Listed below are the lattice parameter b and volume per atom of 10 crystals of space group P2 that contain oxygen, as calculated with PET-MAD-S 1.6 in UPET 0.3.1.

| crystal | b (Å) | volume per atom (Å³) |
|---|---|---|
| Na6WSnO8 | 6.568 | 12.1 |
| ZnCdMo2O8 | 5.834 | 11.7 |
| MgCdMo2O8 | 5.793 | 11.7 |
| MgCdW2O8 | 5.782 | 11.7 |
| HfSiO4 | 5.767 | 16.5 |
| GaCuW2O8 | 5.662 | 10.7 |
| V2GaInO8 | 5.579 | 10.3 |
| TiGe3O8 | 5.356 | 9.4 |
| SnSiO4 | 5.007 | 15.1 |
| SiGeO4 | 4.957 | 13.2 |

The volume per atom does not follow the lattice parameter b in any clear way in this set. Looking at the volume per atom column, the values range from 9.4 Å³ for TiGe3O8 up to 16.5 Å³ for HfSiO4.